**A table of calculated maximum atomic spin moment and gap between filled and empty levels for point defects in crystals that contain oxygen**

Using the unnamed code and PBEsol0, we determined the maximum atomic spin moment and gap between filled and empty levels of 10 point defects in crystals that contain oxygen. The table summarizes these results. The crystal structures had been relaxed with r2SCAN before these calculations.

| crystal | crystal structure | defect | max. spin moment of an atom (μB) | gap between filled and empty levels (eV) |
|---|---|---|---|---|
| Al3GaO6 | Cm | Cd-doped, cell of 40 atoms | 0.5 | 1.62 |
| Li2O | antifluorite | H-doped, cell of 48 atoms | 0.0 | 0.00 |
| ZrGeO4 | P4/nbm | In-doped, cell of 24 atoms | 0.1 | 0.00 |
| LuScSi2O7 | C2 | Cl-doped, cell of 33 atoms | 0.5 | 1.34 |
| CrFeO3 | R-3 | Fe-on-Cr antisite, cell of 40 atoms | 3.9 | 3.35 |
| SiGeO4 | C2 | F interstitial, cell of 37 atoms | 0.5 | 3.21 |
| MgO | rock salt | F interstitial, cell of 55 atoms | 0.7 | 4.43 |
| KNa2AsO4 | I-42m | Sn-doped, cell of 32 atoms | 0.2 | 0.00 |
| Cu2GeO4 | I4_1/amd | S-doped, cell of 28 atoms | 0.8 | 3.05 |
| ZnSiO3 | Imm2 | 16.7% N | 0.6 | 2.57 |

The maximum atomic spin moment tended to rise with the gap between filled and empty levels. One deviation concerned the F interstitial in SiGeO4 and ZnSiO3 with 16.7% N. Although the F interstitial in SiGeO4 had the larger gap between filled and empty levels, with 3.21 eV against 2.57 eV, its maximum atomic spin moment (0.5 μB) was smaller than that of ZnSiO3 with 16.7% N (0.6 μB).